**Point defects in crystals that contain oxygen: maximum atomic spin moment and maximum gap near the Fermi level**

This table lists the maximum atomic spin moment and maximum gap near the Fermi level of 9 point defects in crystals that contain oxygen. All values were calculated with r2SCAN0 in the unnamed plane-wave code. Before these calculations, all structures had been relaxed with PBE.

| crystal | crystal structure | defect | max. spin moment of an atom (μB) | max. gap near the Fermi level (eV) |
|---|---|---|---|---|
| SiO2 | C2 | Ga-doped, cell of 24 atoms | 0.243 | 6.469 |
| Al2O3 | Pbcn | Al vacancy, cell of 39 atoms | 0.677 | 5.409 |
| CsNaH2O2 | Pm | Na vacancy, cell of 47 atoms | 0.291 | 3.768 |
| Lu2TaNbO8 | P2 | Ta-on-Lu antisite (site 1 of 2), cell of 24 atoms | 0.375 | 3.708 |
| Ba2HfTiO6 | Amm2 | F-doped, cell of 40 atoms | 0.398 | 3.036 |
| Sc2ZnGeO6 | R3 | 4.17% F | 0.157 | 2.525 |
| LiCrO2 | C2/m | F-doped, cell of 32 atoms | 2.748 | 2.471 |
| Al2GaInO6 | Cm | Hg-doped, cell of 30 atoms | 0.234 | 2.303 |
| ZrTiPb2O6 | P4mm | N-doped, cell of 40 atoms | 0.649 | 2.292 |

We see no clear connection between the maximum atomic spin moment and the maximum gap near the Fermi level of these crystals. F-doped LiCrO2 has the largest maximum atomic spin moment in the table, at 2.748 μB. The smallest maximum atomic spin moment belongs to Sc2ZnGeO6 with 4.17% F, at 0.157 μB.